# Calculated Poisson's ratio and Young's modulus for crystals that contain indium

I calculated the Poisson's ratio and Young's modulus of 11 crystals that contain indium with PBEsol, using the unnamed plane-wave code, and the table lists the results.

```
crystal           structure  Poisson's ratio  Young's modulus (GPa)
InWO4                  Cmmm           0.3232                 212.03
In2CdS4              spinel           0.3547                  63.21
Al2InN3              Cmc2_1           0.2871                 224.88
GaInTe5                 I-4           0.1793                  40.21
GaIn3N4                  Pm           0.3129                 162.24
In2FeS4              spinel           0.3195                  86.49
MgGaInSe4               R3m           0.3396                  42.88
Sc2InN3               P-3m1           0.2439                 311.41
AlInTe2              I4/mcm           0.2344                  46.29
ScIn3N4                  Pm           0.3412                 132.45
InWO3      cubic perovskite           0.3084                 251.98
```

Between Young's modulus and Poisson's ratio there is no evident link in these data. Of the crystals listed, In2CdS4 has the highest Poisson's ratio, 0.3547, and GaInTe5 the lowest, 0.1793.